Listed below are 10 crystals that contain lithium with their formation energy, density and mean nearest-neighbour distance, as obtained from SevenNet-l3i5 calculations in SevenNet.

| crystal | structure | formation energy (eV/atom) | density (g/cm³) | mean nearest-neighbour distance (Å) |
|---|---|---|---|---|
| Li2AgSbBr6 | Fm-3m | -0.74 | 3.4 | 3.02 |
| Li4Mg2GaAu | R3m | -0.34 | 4.1 | 2.80 |
| NaLiS | half-Heusler | -1.15 | 1.7 | 2.68 |
| LiZnCu2 | P4/mmm | -0.12 | 6.5 | 2.62 |
| LiInSeS | I2_12_12_1 | -0.91 | 3.8 | 2.51 |
| Sr2LiAuO4 | P4/mmm | -1.87 | 6.4 | 2.20 |
| K2LiOs2O6 | R-3 | -1.26 | 6.0 | 2.16 |
| Li2TaNbO6 | P4/m | -2.50 | 5.4 | 2.07 |
| Li2SiO3 | Cmc2_1 | -2.54 | 2.4 | 1.74 |
| KLiH2O2 | Amm2 | -1.26 | 1.7 | 1.38 |

Crystals with a larger mean nearest-neighbour distance tend to have a higher formation energy as well. One deviation is found for Li2AgSbBr6 and LiZnCu2. The mean nearest-neighbour distance is 3.02 Å for Li2AgSbBr6 and 2.62 Å for LiZnCu2, while the formation energy is -0.74 eV/atom and -0.12 eV/atom, so the formation energy of Li2AgSbBr6 is lower despite its larger mean nearest-neighbour distance. An additional exception is observed when Li2TaNbO6 is compared with KLiH2O2. The mean nearest-neighbour distance of Li2TaNbO6 is larger (2.07 Å against 1.38 Å), whereas its formation energy (-2.50 eV/atom) is lower than that of KLiH2O2 (-1.26 eV/atom). At the upper end of the range of mean nearest-neighbour distance lies Li2AgSbBr6 with 3.02 Å. At the lower end lies KLiH2O2 with 1.38 Å.